### Band gaps of crystals that contain sulfur

Calculated quantities: band gaps. Set: 15 crystals that contain sulfur. Method: PBE+D3(BJ). Program: ABINIT. The geometries are those obtained from an earlier relaxation with PBEsol. Mean atomic masses are obtained from the formulas, not from the calculations.

| crystal | band gap (eV) | mean atomic mass (u) |
|---|---|---|
| Cd2HgS3 (P3m1) | 0.4 | 87 |
| Cd4TeS3 (P-43m) | 0.7 | 84 |
| Cd3SeS2 (I-4m2) | 0.9 | 80 |
| Zn3CdSe2S2 (Cmm2) | 1.3 | 66 |
| MgCd5S6 (P3m1) | 1.4 | 65 |
| MgZn2CdSe2S2 (P2) | 1.6 | 61 |
| Mg2ZnCdSe2S2 (Cmm2) | 1.9 | 56 |
| Mg3CdSe2S2 (Cmm2) | 2.2 | 51 |
| ZnS (R3m) | 2.3 | 49 |
| ZnS (NiAs type) | 0.4 | 49 |
| ZnS (wurtzite) | 2.3 | 49 |
| ZnS (P6_3mc) | 2.2 | 49 |
| Ba2SeSO6 (Pm) | 3.8 | 48 |
| BaSO3 (P2_1/m) | 4.4 | 43 |
| Mg3SeS2 (I-4m2) | 3.0 | 36 |

For the subset of 8 crystals that contain cadmium, the average band gap is 1.3 eV. The complementary subset averages 2.6 eV. In general, where the band gap is larger, the mean atomic mass is lower. Compare MgCd5S6 (band gap 1.4 eV, mean atomic mass 65 u) with ZnS (NiAs type) (band gap 0.4 eV, mean atomic mass 49 u). Here the crystal with the larger band gap has the higher mean atomic mass. Measured band gaps are usually larger than those calculated with PBE+D3(BJ).